## Results for point defects in crystals that contain aluminium: maximum shift of a host atom and outward shift of the neighbours

We calculated maximum shift of a host atom and outward shift of the neighbours for 11 point defects in crystals that contain aluminium. The method was r2SCAN and the program was the unnamed code. The results are collected in the table below.

```
crystal     crystal structure                                                                              defect  max. shift of a host atom (Å)  mean outward shift of neighbours (Å)
Hf2AlPt2Sb              I-42d                                                 Hf-on-Pt antisite, cell of 24 atoms                          0.490                                  0.09
Sc2AlInO6                  R3                                                        Al vacancy, cell of 39 atoms                          0.363                                  0.26
AlGaIn2Sb4                 Cm                                                        Al vacancy, cell of 31 atoms                          0.339                                 -0.26
AlIn2N3                  P3m1                                           N vacancy (site 6 of 6), cell of 47 atoms                          0.307                                  0.06
AlInP2                   P3m1                                          In vacancy (site 1 of 2), cell of 31 atoms                          0.260                                 -0.16
YSc3AlN5                   Cm                                          Sc vacancy (site 1 of 3), cell of 49 atoms                          0.227                                  0.15
ZrAl2Ga                I4/mmm                                                        Al vacancy, cell of 35 atoms                          0.138                                 -0.03
TaNbAl6                  Cmmm                                          Al vacancy (site 1 of 3), cell of 31 atoms                          0.055                                 -0.02
AlIr                     P3m1  Al vacancy (site 3 of 4), −3% biaxial strain in the (0001) plane, cell of 31 atoms                          0.052                                  0.00
Al6GaP7                    Cm                                          Al vacancy (site 5 of 6), cell of 41 atoms                          0.032                                  0.01
Al5GaP6                    Cm                                   Ga-on-Al antisite (site 3 of 5), cell of 48 atoms                          0.003                                  0.00
```

For the maximum shift of a host atom, the two ends of the range are the Hf-on-Pt antisite in Hf2AlPt2Sb and the Ga-on-Al antisite in Al5GaP6. The Hf-on-Pt antisite in Hf2AlPt2Sb sits at the top with 0.490 Å, and the Ga-on-Al antisite in Al5GaP6 sits at the bottom with 0.003 Å. Knowing the outward shift of the neighbours of a crystal here tells us little about its maximum shift of a host atom. The two are not clearly related. It helps to look at a subset. Among the crystals, 4 contain indium. Their mean maximum shift of a host atom is 0.317 Å, against 0.142 Å for the remaining ones.